The table below gives the minimum optical phonon frequency and minimum direct gap of 11 crystals that contain copper. All values were calculated with PBE in CP2K 2026.2.

```
crystal     structure  min. optical phonon at Γ (cm⁻¹)  minimum direct gap (eV)
YCuO2            R-3m                              121                    2.588
NbCuO3            R-3                               65                    1.221
LiCu3O2          R-3m                               74                    1.097
Ti2AlCuO6          R3                               85                    1.040
NbCuO3            R3c                               69                    0.918
HfZnCu2Se4      I-42m                               38                    0.911
LiCuIBr           R3m                               31                    0.908
HfCu2HgS4       I-42m                               39                    0.783
ZrZnCu2Se4      I-42m                               37                    0.724
AlGaCu2Se4      P-3m1                              −27                    0.664
GaCd2CuS4       I-42m                               66                    0.436
```

No crystal in the table exceeds the minimum direct gap of YCuO2, which is 2.588 eV, and none falls below that of GaCd2CuS4, which is 0.436 eV. As a rule, the minimum optical phonon frequency is higher where the minimum direct gap is larger, though the rule is not strict. The tendency does not hold for LiCuIBr and GaCd2CuS4. With 0.908 eV against 0.436 eV, LiCuIBr has the larger minimum direct gap, but with 31 cm⁻¹ against 66 cm⁻¹, its minimum optical phonon frequency is lower. The mean minimum direct gap is 1.373 eV for the 5 crystals that contain oxygen and 0.738 eV for all others.

If the table shows a negative phonon frequency, that frequency is in fact imaginary. The structure is then not stable in this form.